**Crystals that contain cadmium: longitudinal speed of sound, elastic constant C33 and Poisson's ratio**

I ran PBE+D3(BJ) calculations in SIESTA for 12 crystals that contain cadmium, and the table collects the resulting longitudinal speed of sound, elastic constant C33 and Poisson's ratio. No calculation lies behind the mean atomic mass. The formula fixes it. Keep in mind that calculations of this sort leave open whether all of these crystals can be made, and some exist only on paper.

| crystal | structure | longitudinal speed of sound (km/s) | C33 (GPa) | mean atomic mass (u) | Poisson's ratio |
|---|---|---|---|---|---|
| CdSe | P3_221 | 2.816 | 77.96 | 95.7 | 0.216 |
| Cs2CdCl4 | I4/mmm | 3.018 | 42.37 | 74.3 | 0.337 |
| Cs2CdCl2F2 | I4/mmm | 3.154 | 69.73 | 69.6 | 0.349 |
| Cd2TeSe | P3m1 | 3.255 | 74.11 | 107.8 | 0.397 |
| ZnCdHgSe3 | P3m1 | 3.390 | 89.75 | 102.5 | 0.380 |
| Cs2CdF4 | I4/mmm | 3.392 | 66.84 | 64.9 | 0.338 |
| ZnCdTe2 | P3m1 | 3.470 | 85.04 | 108.2 | 0.351 |
| CdSe | wurtzite | 3.494 | 79.20 | 95.7 | 0.393 |
| ZnCdSe2 | P3m1 | 3.875 | 102.66 | 83.9 | 0.366 |
| ZnCdHgS3 | P3m1 | 3.958 | 108.33 | 79.1 | 0.367 |
| CdZnS2 | P3m1 | 4.737 | 125.32 | 60.5 | 0.349 |
| CdSnO3 | R32 | 5.416 | 185.81 | 55.8 | 0.358 |

CdSnO3 has the highest elastic constant C33 here (185.81 GPa), while Cs2CdCl4 sits at the other end with 42.37 GPa. The elastic constant C33 and the longitudinal speed of sound largely move in step: the higher the one, the higher the other, as a rule. CdSe (P3_221) and Cs2CdF4 break the pattern. With 77.96 GPa, CdSe (P3_221) has the higher elastic constant C33 (against 66.84 GPa for Cs2CdF4), while its longitudinal speed of sound of 2.816 km/s is lower than the 3.392 km/s of Cs2CdF4. Averaging the elastic constant C33 gives 59.65 GPa for the 3 crystals that contain caesium and 103.13 GPa for all the others.